## Band gap and electron affinity in films with (11-20) faces that contain nitrogen

Here we collect the band gap and electron affinity of 9 films with (11-20) faces that contain nitrogen. The values come from calculations with LDA, run in CP2K. A separate relaxation with PBEsol gave the crystal structures used here.

<table>
<tr><th>crystal</th><th>crystal structure</th><th>film</th><th>band gap (eV)</th><th>electron affinity (eV)</th></tr>
<tr><td>In2AsN(11-20)</td><td>R3m</td><td>5.8 Å</td><td>0.2</td><td>4.774</td></tr>
<tr><td>In2PN(11-20)</td><td>P3m1</td><td>7.6 Å</td><td>0.6</td><td>4.842</td></tr>
<tr><td>AlGa4P2N3(11-20)</td><td>R3m</td><td>5.1 Å</td><td>0.8</td><td>4.532</td></tr>
<tr><td>ScGaN2(11-20)</td><td>R-3m</td><td>6.2 Å</td><td>1.1</td><td>3.322</td></tr>
<tr><td>AlGaPN(11-20)</td><td>P3m1</td><td>5.2 Å</td><td>1.1</td><td>4.452</td></tr>
<tr><td>Al2PN(11-20)</td><td>P3m1</td><td>5.2 Å</td><td>1.3</td><td>4.175</td></tr>
<tr><td>YAlN2(11-20)</td><td>R-3m</td><td>6.4 Å</td><td>1.3</td><td>2.218</td></tr>
<tr><td>Al3InN4(11-20)</td><td>P3m1</td><td>6.4 Å</td><td>1.5</td><td>4.231</td></tr>
<tr><td>AlGa2N3(11-20)</td><td>P3m1</td><td>7.9 Å</td><td>1.7</td><td>4.209</td></tr>
</table>

The electron affinity tends to fall as the band gap rises. When the band gap is larger, the electron affinity is mostly smaller. An exception is Al3InN4(11-20). Its band gap of 1.5 eV is larger than the 1.1 eV of ScGaN2(11-20). Its electron affinity of 4.231 eV is larger than the 3.322 eV of ScGaN2(11-20). The 3 crystals that contain indium have a mean electron affinity of 4.616 eV. The others have a mean of 3.818 eV.